## Calculated lattice parameter a and density of crystals of space group I222

Below are calculated values of lattice parameter a and density for 13 crystals of space group I222. The calculations used MACE-MPA-0 in MACE 0.3.16. The mean atomic mass is not a calculated result. It follows from the formula.

\begin{tabular}{lrrr}
\hline
crystal & a (Å) & mean atomic mass (u) & density (g/cm³) \\
\hline
LiCuAg6O4 & 5.854 & 65.14 & 7.3 \\
GaTlSe2 & 6.873 & 108.01 & 6.5 \\
AlGaPbTe4 & 6.767 & 116.33 & 5.9 \\
GaInTe2 & 7.063 & 109.94 & 5.8 \\
GaTlS2 & 6.623 & 84.56 & 5.7 \\
GaInSe2 & 6.676 & 85.62 & 5.3 \\
Hf2Ti4SiGeO16 & 5.375 & 37.71 & 5.3 \\
SrAlGaTe4 & 6.802 & 99.25 & 4.8 \\
BaAlGaTe4 & 6.819 & 106.35 & 4.8 \\
BaAg2SnS4 & 6.892 & 75.00 & 4.8 \\
CaAlGaTe4 & 6.785 & 92.45 & 4.7 \\
ZrHf4GeO12 & 6.034 & 59.43 & 4.3 \\
Cs4VInP4 & 6.443 & 82.13 & 3.9 \\
\hline
\end{tabular}

The lattice parameter a is largest for GaInTe2, with 7.063 Å. It is smallest for Hf2Ti4SiGeO16, with 5.375 Å. Where the lattice parameter a is larger, the mean atomic mass is mostly higher too. BaAg2SnS4 and AlGaPbTe4 do not fit the tendency. The lattice parameter a is 6.892 Å for BaAg2SnS4 and 6.767 Å for AlGaPbTe4. The mean atomic mass is 75.00 u for BaAg2SnS4 and 116.33 u for AlGaPbTe4, so the mean atomic mass of BaAg2SnS4 is lower. GaTlSe2 and BaAg2SnS4 have nearly the same lattice parameter a, at 6.873 Å and 6.892 Å. Their mean atomic mass differs clearly, at 108.01 u and 75.00 u.

Not every crystal here is known to be makeable. Some of them exist only as calculations.